## Calculated bulk modulus, minimum direct gap, elastic constant C13 and Poisson's ratio for crystals of space group I-42m

Below you find the bulk modulus, minimum direct gap, elastic constant C13 and Poisson's ratio for 15 crystals of space group I-42m. The numbers are calculated values. We used r2SCAN in GPAW 26.7.0.

| crystal | bulk modulus (GPa) | minimum direct gap (eV) | C13 (GPa) | Poisson's ratio |
|---|---|---|---|---|
| GaInAg2S4 | 65.0 | 0.84 | 56.3 | 0.3735 |
| Ga2CdSiAs4 | 71.2 | 0.80 | 53.3 | 0.2586 |
| AlCd2AgTe4 | 43.9 | 1.39 | 37.8 | 0.3397 |
| NaAlCd2Te4 | 34.4 | 1.67 | 30.1 | 0.3564 |
| Mg2AlAgSe4 | 53.7 | 2.45 | 46.7 | 0.3515 |
| NbCu3Se4 | 70.8 | 0.50 | 62.1 | 0.3943 |
| CdAg2SiS4 | 63.9 | 1.52 | 55.1 | 0.3796 |
| Ga2CdSnAs4 | 63.9 | 0.23 | 48.3 | 0.2712 |
| Mg2ScCuS4 | 67.0 | 2.39 | 60.6 | 0.3726 |
| AlCd2CuTe4 | 47.4 | 1.31 | 39.8 | 0.3222 |
| NaMg2AlSe4 | 42.9 | 3.24 | 39.2 | 0.3527 |
| Na2CdSiS4 | 42.2 | 2.91 | 30.4 | 0.4031 |
| InCd2CuS4 | 66.7 | 0.58 | 59.2 | 0.3570 |
| Mg2AlCuSe4 | 58.6 | 1.93 | 49.8 | 0.3339 |
| Mg2InCuS4 | 67.0 | 1.54 | 58.0 | 0.3472 |

Knowing the Poisson's ratio of a crystal in this table does not tell you much about its elastic constant C13. Of all crystals here, Na2CdSiS4 has the highest Poisson's ratio: 0.4031. Ga2CdSiAs4 has the lowest Poisson's ratio: 0.2586.